Below, 13 point defects in crystals that contain silicon are compared by their maximum shift of a host atom and outward shift of the neighbours, each calculated with Tersoff as implemented in LAMMPS.

| crystal | crystal structure | defect | max. shift of a host atom (Å) | mean outward shift of neighbours (Å) |
|---|---|---|---|---|
| Si2Ge | Cm | Si vacancy (site 2 of 8), cell of 23 atoms | 0.782 | 0.165 |
| Si15Ge | Cm | Si vacancy (site 8 of 15), cell of 47 atoms | 0.640 | −0.007 |
| SiO2 | Ima2 | Si vacancy, cell of 47 atoms | 0.673 | 0.056 |
| SiGe3 | P3m1 | Ge-on-Si antisite, cell of 36 atoms | 0.033 | 0.032 |
| Si3Ge | P2/m | Si vacancy (next to 2 Ge and 2 Si), cell of 31 atoms | 0.825 | −0.280 |
| SiGe | P-6m2 | Si-on-Ge antisite (next to 3 Ge and 1 Si), cell of 32 atoms | 0.038 | −0.029 |
| SiGe6 | R-3m | Ge-on-Si antisite, cell of 56 atoms | 0.035 | 0.031 |
| Si5Ge3 | P-43m | Si-on-Ge antisite, cell of 32 atoms | 0.035 | −0.034 |
| SiC | R3m | C vacancy, −1% biaxial strain in the (111) plane, cell of 53 atoms | 0.084 | 0.082 |
| Si7Ge5 | Cm | Ge vacancy (site 5 of 5), cell of 35 atoms | 2.550 | −0.654 |
| Si3Ge5 | P-42m | Si vacancy (site 1 of 2), −1% biaxial strain in the (001) plane, cell of 31 atoms | 0.154 | 0.153 |
| SiGe7 | Amm2 | Si-on-Ge antisite (site 2 of 5), cell of 32 atoms | 0.035 | −0.032 |
| Si9Ge | Cm | Ge-on-Si antisite (site 1 of 9), cell of 30 atoms | 0.036 | 0.035 |

Knowing the outward shift of the neighbours of a crystal here tells us little about its maximum shift of a host atom. The maximum shift of a host atom spans from 0.033 Å for the Ge-on-Si antisite in SiGe3 up to 2.550 Å for the Ge vacancy in Si7Ge5.